Lattice parameter c, mean nearest-neighbour distance and maximum zone-centre phonon frequency without LO shift for a set of crystals of the NiAs type

The data set covers 10 crystals of the NiAs type. For each of them the table gives the lattice parameter c, mean nearest-neighbour distance and maximum zone-centre phonon frequency without LO shift, calculated with PET-MAD-S 1.6 in UPET 0.3.1.

| crystal | c (Å) | mean nearest-neighbour distance (Å) | max. phonon at Γ, no LO shift (cm⁻¹) |
|---|---|---|---|
| ZrN | 5.5755 | 2.2938 | 629.2 |
| NbS | 6.6817 | 2.5298 | 377.7 |
| TiS | 6.4024 | 2.4795 | 330.8 |
| TiAs | 5.9684 | 2.6059 | 266.9 |
| NiSb | 5.0988 | 2.5770 | 256.6 |
| RhSn | 5.7207 | 2.6760 | 203.8 |
| PtSn | 5.4795 | 2.7455 | 184.6 |
| PtSb | 5.5409 | 2.7753 | 168.8 |
| AuSn | 5.6018 | 2.8384 | 160.2 |
| SnPb | 7.4926 | 3.1918 | 89.6 |

As a rule, the maximum zone-centre phonon frequency without LO shift is lower where the mean nearest-neighbour distance is larger, though not in every case. This does not hold for NbS and TiS: NbS has the larger mean nearest-neighbour distance of the two, 2.5298 Å against 2.4795 Å, and still the higher maximum zone-centre phonon frequency without LO shift, 377.7 cm⁻¹ against 330.8 cm⁻¹.